## Table of electron affinity and surface energy for films that contain arsenic

For 9 films that contain arsenic I calculated the electron affinity and surface energy with PBE, using CP2K 2026.2. The results are in the table below.

| crystal | crystal structure | film | electron affinity (eV) | surface energy (J/m²) |
|---|---|---|---|---|
| B6As2PN3(10-10) | P31m | 8.9 Å | 4.08 | -0.959 |
| Sb2As2Te3S3(010) | C2/m | 4.0 Å | 3.76 | 0.070 |
| GaInAsP(11-20) | R3m | 4.1 Å | 3.53 | 0.368 |
| GaAuAsP(11-20) | R3m | 5.8 Å | 4.78 | 0.410 |
| Ga3Sb2As(11-20) | P3m1 | 6.4 Å | 4.52 | 0.462 |
| BiAsO4(001) | I4_1/a | 8.9 Å | 5.04 | 0.462 |
| Ga5InAs6(010) | Cm | 18.6 Å | 4.33 | 0.537 |
| Al4SbAs3(010) | Cm | 10.4 Å | 4.53 | 0.632 |
| Al2AsP(11-20) | R3m | 6.0 Å | 5.12 | 0.845 |

Crystals with a higher surface energy mostly have a larger electron affinity as well, though not in every case. One exception is Ga5InAs6(010): its surface energy is higher than that of GaAuAsP(11-20) (0.537 J/m² against 0.410 J/m²), yet its electron affinity is smaller (4.33 eV against 4.78 eV). Surface energy ranges from -0.959 J/m² for B6As2PN3(10-10) up to 0.845 J/m² for Al2AsP(11-20).